**Table of formation energy, volume per atom and density across crystals that contain silver**

This memo covers 12 crystals that contain silver. Their formation energy, volume per atom and density come from PBEsol calculations run in VASP 6.6.1 and are given in the table that follows. Unlike the other columns, the mean atomic mass needs no calculation, since the formula alone determines it.

```
crystal,structure,formation energy (eV/atom),mean atomic mass (u),volume per atom (Å³),density (g/cm³)
NiCuAg,Cmcm,0.1505,77,12.8,10.0
Ni2Cu3Ag,Amm2,0.0948,69,11.9,9.7
Fe2Co3Ag3,P4mm,0.2475,77,13.1,9.7
Ag2Sn,R-3m,0.0455,111,19.5,9.5
Cu5AgSn2,Pmm2,-0.0021,83,14.6,9.4
Nb3Ag,Cu3Au type,0.2309,97,17.2,9.3
Ag3AuSn4,Cmce,-0.0667,124,22.5,9.2
Ag4TeSe,Pc,-0.0320,106,20.7,8.5
Al3Cu2Ag2,I4mm,-0.1152,61,14.4,7.0
CuAg5As2S8,C2,-0.1036,63,21.1,5.0
Li2MgAg,P4/mmm,-0.1474,37,17.4,3.5
K4AlAgSn2,C2/m,-0.1468,66,34.4,3.2
```

The table shows an inverse tendency between volume per atom and density. A larger volume per atom mostly comes with a lower density. Ag2Sn and Al3Cu2Ag2 go against this tendency. The volume per atom of Ag2Sn (19.5 Å³) is larger than that of Al3Cu2Ag2 (14.4 Å³), yet its density (9.5 g/cm³) is higher than the density of Al3Cu2Ag2 (7.0 g/cm³).

Ag2Sn is the denser of the two even though it has the larger volume per atom. The reason is that its atoms are heavier on average, 111 u against 61 u for Al3Cu2Ag2. Density is mean atomic mass divided by volume per atom, so the heavier atoms more than make up for the extra room. A second exception is Ag3AuSn4, which has a larger volume per atom than Li2MgAg (22.5 Å³ against 17.4 Å³), yet its density is higher than that of Li2MgAg (9.2 g/cm³ against 3.5 g/cm³). The larger volume per atom of Ag3AuSn4 would by itself lower its density relative to Li2MgAg. It is outweighed by the mass of the atoms: 124 u on average for Ag3AuSn4, 37 u for Li2MgAg. That is why Ag3AuSn4 ends up denser. Compare Ag4TeSe (volume per atom 20.7 Å³) with CuAg5As2S8 (volume per atom 21.1 Å³). The volume per atom is nearly the same, yet the density is 8.5 g/cm³ in one case and 5.0 g/cm³ in the other.